# Crystals of space group Pm-3m and their volume per atom, formation energy and density

Here we compare 10 crystals of space group Pm-3m. For each, the table gives the volume per atom, formation energy and density. These were calculated with PET-OMat-S, using UPET 0.3.1.

| crystal | volume per atom (Å³) | formation energy (eV/atom) | density (g/cm³) |
|---|---|---|---|
| AlNi3C | 10.649 | -0.19 | 6.7 |
| ScCo3C | 11.031 | -0.31 | 7.0 |
| ZrHf3N4 | 11.767 | -1.81 | 12.0 |
| Ta3NbB4 | 12.200 | -0.66 | 11.6 |
| Ni3PdSi8 | 14.057 | -0.30 | 5.0 |
| V8Co3Ni | 14.251 | 0.37 | 6.2 |
| Mg4N | 17.159 | -0.20 | 2.2 |
| Sc3AlC | 18.362 | -0.62 | 3.1 |
| Ga3AlAs4 | 19.300 | -0.05 | 5.8 |
| La3MnBr3 | 31.908 | -1.14 | 5.3 |

The density and the volume per atom tend to move in opposite directions. A higher density mostly comes with a smaller volume per atom. An exception appears with La3MnBr3 and Mg4N. Of the two, La3MnBr3 has the higher density: 5.3 g/cm³ versus 2.2 g/cm³. Its volume per atom, however, is larger: 31.908 Å³ versus 17.159 Å³. La3MnBr3 is denser than Mg4N, even with more volume per atom. The explanation lies in the atoms themselves. They weigh 101.6 u on average in La3MnBr3. In Mg4N, they weigh 22.2 u. With density set by mass over volume per atom, this is the full reason. The range of the density runs from 2.2 g/cm³ for Mg4N to 12.0 g/cm³ for ZrHf3N4.